## Table of Poisson's ratio, longitudinal speed of sound and Young's modulus for crystals that contain calcium

For 14 crystals that contain calcium, the Poisson's ratio, longitudinal speed of sound and Young's modulus were calculated with rigid-ion Morse in LAMMPS and are given below.

<table>
<tr><th>crystal</th><th>Poisson's ratio</th><th>longitudinal speed of sound (km/s)</th><th>Young's modulus (GPa)</th></tr>
<tr><td>Ca2GeO4 (P2_1/c)</td><td>0.2985</td><td>5.592</td><td>83.0</td></tr>
<tr><td>CaZn3O4 (Pm-3m)</td><td>0.2510</td><td>6.782</td><td>224.7</td></tr>
<tr><td>Ca3ZnO4 (R-3m)</td><td>0.3159</td><td>6.917</td><td>141.1</td></tr>
<tr><td>SrCa4O5 (C2/m)</td><td>0.2677</td><td>6.993</td><td>150.4</td></tr>
<tr><td>Ca2Ge3O8 (C2/m)</td><td>0.3267</td><td>7.021</td><td>154.9</td></tr>
<tr><td>BaCaZr2O6 (Amm2)</td><td>0.2412</td><td>7.201</td><td>233.2</td></tr>
<tr><td>CaZrO3 (R-3)</td><td>0.3125</td><td>7.227</td><td>159.9</td></tr>
<tr><td>Ca2ZrSnO6 (Pmm2)</td><td>0.2848</td><td>7.297</td><td>193.4</td></tr>
<tr><td>CaMgCr4O8 (F-43m)</td><td>0.3796</td><td>7.484</td><td>124.6</td></tr>
<tr><td>BaCaZr2O6 (Pmm2)</td><td>0.2682</td><td>7.510</td><td>237.0</td></tr>
<tr><td>BaCa2Ti3O9 (Cmmm)</td><td>0.2678</td><td>7.943</td><td>239.0</td></tr>
<tr><td>SrCaGe2O6 (Pmma)</td><td>0.2643</td><td>8.013</td><td>293.3</td></tr>
<tr><td>Ca2ZrTiO6 (P4mm)</td><td>0.2724</td><td>8.015</td><td>209.9</td></tr>
<tr><td>SrCaTi2O6 (Fm-3m)</td><td>0.2566</td><td>8.245</td><td>252.7</td></tr>
</table>

- Across the table, the Young's modulus largely falls as the Poisson's ratio rises.
- Compare Ca2Ge3O8 and Ca2GeO4: Poisson's ratio 0.3267 and 0.2985, Young's modulus 154.9 GPa and 83.0 GPa. Despite the higher Poisson's ratio, Ca2Ge3O8 has the higher Young's modulus.
- Likewise, Ca2ZrSnO6 has a higher Poisson's ratio than SrCa4O5 (0.2848 vs. 0.2677) but the higher Young's modulus of the two (193.4 GPa vs. 150.4 GPa).
- Of the entries, 3 contain barium. Their mean Poisson's ratio is 0.2591, compared with 0.2936 for the remainder.
- In the table, BaCaZr2O6 (Amm2) has the lowest Poisson's ratio, 0.2412, and CaMgCr4O8 the highest, 0.3796.